### Crystals of three elements, calculated maximum zone-centre phonon frequency without LO shift, birefringence and electronic permittivity

In the table below, 8 crystals of three elements are listed together with their maximum zone-centre phonon frequency without LO shift, birefringence and electronic permittivity, which were calculated with SOGGA using VASP 6.6.1.

| crystal | max. phonon at Γ, no LO shift (cm⁻¹) | birefringence, extraordinary less ordinary index | electronic relative permittivity |
|---|---|---|---|
| MgTiO3 (R-3) | 702.6 | -0.2986 | 4.8 |
| SrTiO3 (R-3) | 689.9 | -0.2111 | 4.7 |
| BaTiO3 (R-3) | 683.2 | -0.1432 | 5.0 |
| BaTiO3 (P4mm) | 504.0 | -0.1142 | 6.4 |
| LiTaO3 (cubic perovskite) | 616.0 | 0.0000 | 5.3 |
| RbTaO3 (cubic perovskite) | 489.7 | 0.0000 | 5.8 |
| TaAgO3 (cubic perovskite) | 568.6 | 0.0000 | 6.8 |
| LaLuO3 (P-6m2) | 626.0 | 0.2805 | 3.8 |

The highest maximum zone-centre phonon frequency without LO shift in the table is found for MgTiO3 (702.6 cm⁻¹), the lowest for RbTaO3 (489.7 cm⁻¹). For most entries, a higher maximum zone-centre phonon frequency without LO shift is accompanied by a lower electronic permittivity.

MgTiO3 and LaLuO3 run against this tendency. Although MgTiO3 has the higher maximum zone-centre phonon frequency without LO shift (702.6 cm⁻¹, compared with 626.0 cm⁻¹ for LaLuO3), its electronic permittivity of 4.8 is higher than the 3.8 of LaLuO3. For the 3 crystals that contain tantalum, the mean maximum zone-centre phonon frequency without LO shift is 558.1 cm⁻¹. For the remaining crystals it is 641.1 cm⁻¹.